Below are the maximum atomic spin moment and maximum gap near the Fermi level of 11 point defects in crystals that contain nitrogen. Every value was computed with PBE using VASP 6.6.1.

| crystal | crystal structure | defect | max. spin moment of an atom (μB) | max. gap near the Fermi level (eV) |
|---|---|---|---|---|
| SrLiN | P4_2/mmc | Sr interstitial, cell of 25 atoms | 0.00 | 0.3 |
| Na3BN2 | P2_1/c | Na vacancy (11-fold site), cell of 23 atoms | 0.11 | 1.8 |
| Y2Al2GaInN6 | P1 | N vacancy (site 1 of 6), cell of 35 atoms | 0.12 | 1.8 |
| MgSiN2 | Pna2_1 | N vacancy (site 2 of 2), cell of 31 atoms | 0.14 | 2.0 |
| NaAgN2O4 | Cm | 25% C | 0.26 | 0.8 |
| TaNbAl2N4O2 | P1 | 25% C | 0.33 | 1.2 |
| Ga3AlN4 | P-43m | Al vacancy, cell of 31 atoms | 0.42 | 1.4 |
| AlGa3In4N8 | P-4 | N interstitial, cell of 33 atoms | 0.45 | 0.2 |
| GaN | wurtzite | Ga vacancy, +4.5% biaxial strain in the (0001) plane, cell of 35 atoms | 0.46 | 0.6 |
| Cs2CdFeC6N6 | Fm-3m | Cs vacancy, cell of 31 atoms | 0.47 | 3.7 |
| GdInN2 | R-3m | In vacancy, cell of 27 atoms | 6.74 | 1.1 |

There is no clear trend linking the maximum gap near the Fermi level to the maximum atomic spin moment in this set.